Below are the density of states near the Fermi level, change in volume per atom and distance to the site's neighbours for 8 point defects in crystals that contain silicon. I obtained every value from r2SCAN+D3(BJ) calculations run in the unnamed plane-wave code.

```json
[
  {"crystal": "Ta2Si", "crystal structure": "I4/mcm", "defect": "Ti-doped, cell of 24 atoms", "DOS within 0.4 eV of the Fermi level (states/eV per atom)": 0.541, "change in volume (%)": -0.3, "mean distance to neighbours (Å)": 2.9925},
  {"crystal": "Si4GeC3", "crystal structure": "P-43m", "defect": "P-doped, cell of 64 atoms", "DOS within 0.4 eV of the Fermi level (states/eV per atom)": 0.052, "change in volume (%)": -0.3, "mean distance to neighbours (Å)": 1.9619},
  {"crystal": "SiTe2", "crystal structure": "CdI2 type", "defect": "4.17% Al", "DOS within 0.4 eV of the Fermi level (states/eV per atom)": 0.433, "change in volume (%)": 0.0, "mean distance to neighbours (Å)": 2.7623},
  {"crystal": "Ti2SiGe", "crystal structure": "Pmmm", "defect": "Ga-doped, −1.2% biaxial strain in the (100) plane, cell of 32 atoms", "DOS within 0.4 eV of the Fermi level (states/eV per atom)": 0.564, "change in volume (%)": 0.2, "mean distance to neighbours (Å)": 2.7576},
  {"crystal": "Ta4SiC3", "crystal structure": "P6_3/mmc", "defect": "25% As", "DOS within 0.4 eV of the Fermi level (states/eV per atom)": 0.332, "change in volume (%)": 0.3, "mean distance to neighbours (Å)": 2.6360},
  {"crystal": "Nb3Si", "crystal structure": "Pm-3n", "defect": "Ga-doped, cell of 32 atoms", "DOS within 0.4 eV of the Fermi level (states/eV per atom)": 1.016, "change in volume (%)": 0.5, "mean distance to neighbours (Å)": 2.8746},
  {"crystal": "Si2GeC", "crystal structure": "Pmn2_1", "defect": "25% B", "DOS within 0.4 eV of the Fermi level (states/eV per atom)": 0.065, "change in volume (%)": 2.3, "mean distance to neighbours (Å)": 2.0013},
  {"crystal": "TiSiGe", "crystal structure": "Fdd2", "defect": "25% Zr", "DOS within 0.4 eV of the Fermi level (states/eV per atom)": 0.322, "change in volume (%)": 4.5, "mean distance to neighbours (Å)": 2.7914}
]
```

I see a general tendency for a larger distance to the site's neighbours to go with a higher density of states near the Fermi level. The trend fails for TiSiGe with 25% Zr and Ga-doped Ti2SiGe. TiSiGe with 25% Zr leads in distance to the site's neighbours, 2.7914 Å to 2.7576 Å, and yet its density of states near the Fermi level of 0.322 states/eV per atom is lower than the 0.564 states/eV per atom of Ga-doped Ti2SiGe. Of the crystals in the table, Ga-doped Nb3Si has the highest density of states near the Fermi level (1.016 states/eV per atom) and P-doped Si4GeC3 the lowest density of states near the Fermi level (0.052 states/eV per atom).